Using VASP with PBE, we computed the mean nearest-neighbour distance and ionisation energy of 12 sheets that contain chlorine. The table summarizes the results.

```
crystal  mean nearest-neighbour distance (Å)  ionisation energy (eV)
MgCl2                                  2.522                   8.274
MgCdCl4                                2.565                   7.996
AlCl3                                  2.344                   7.950
MgZnCl4                                2.499                   7.947
CaZnCl4                                2.546                   7.937
MgHgCl4                                2.573                   7.638
NiCl2                                  2.402                   6.649
CuCl2                                  2.282                   6.601
TlTeCl                                 2.666                   6.563
MnZnCl4                                2.505                   6.374
CoCl2                                  2.438                   6.339
CuTe2Cl                                2.446                   5.149
```

Of all entries, MgCl2 has the highest ionisation energy, at 8.274 eV, and CuTe2Cl the lowest, at 5.149 eV. Here the mean nearest-neighbour distance does not follow the ionisation energy in any obvious way. The 4 crystals that contain magnesium have a mean ionisation energy of 7.964 eV, the others 6.695 eV.